Results for crystals of three elements: volume per atom, formation energy and density

Here the calculated volume per atom, formation energy and density are shown for 10 crystals of three elements. The values come from vdW-DF-C09 calculations carried out in SIESTA 5.4.2. The mean atomic mass follows from the formula of each crystal, so it is known before any calculation is run.

```
crystal,structure,mean atomic mass (u),volume per atom (Å³),formation energy (eV/atom),density (g/cm³)
In2Cu3Sb,Amm2,90.3,18.3,0.19,8.184
Co5CuTe8,F-43m,98.5,21.2,0.01,7.697
Cu3Au3Sn2,Pmm2,127.4,16.6,0.00,12.724
CdSn3Se4,C2/m,98.1,26.4,-0.48,6.174
ScRuGe,P-62m,72.9,16.0,-0.82,7.572
CaGeN2,I-42d,35.2,13.1,-1.02,4.467
Ge3Pb5O8,Imm2,86.4,17.8,-1.22,8.044
ZnSnO2,P3m1,54.0,15.0,-1.27,5.991
LuVS4,I4_1/amd,59.0,22.5,-1.37,4.348
SrSnO3,Imma,50.9,13.5,-2.58,6.257
```

As a general tendency, the formation energy and the mean atomic mass rise together: crystals whose formation energy is higher usually have a higher mean atomic mass. This does not hold for CaGeN2 and LuVS4. Although CaGeN2 has the higher formation energy of the two (-1.02 eV/atom against -1.37 eV/atom), its mean atomic mass is lower, at 35.2 u against 59.0 u.